The table lists the densities of 7 crystals of space group Fm-3m, calculated with PBE+D3(BJ) in the unnamed plane-wave code. The mean atomic mass is not a calculated result. It follows from the formula.

```
crystal     density (g/cm³)  mean atomic mass (u)
SnTe3                  7.96                 125.4
Sn3Se                  7.30                 108.8
GaSb3                  7.44                 108.8
Cs2AgBiBr6             4.88                 106.2
AlNi3                  7.66                  50.8
Ti3Al                  4.45                  42.6
Na2AgAsF6              3.37                  34.3
```

On the whole, sorting by mean atomic mass also sorts by density, with some departures. Compare Sn3Se with AlNi3: mean atomic mass 108.8 u against 50.8 u, density 7.30 g/cm³ against 7.66 g/cm³. The mean atomic mass of Sn3Se is higher, yet its density is lower. Why is Sn3Se less dense than AlNi3 despite heavier atoms? Its volume per atom is larger (24.8 Å³ against 11.0 Å³), and this accounts for the difference. Density ranges from 3.37 g/cm³ for Na2AgAsF6 to 7.96 g/cm³ for SnTe3.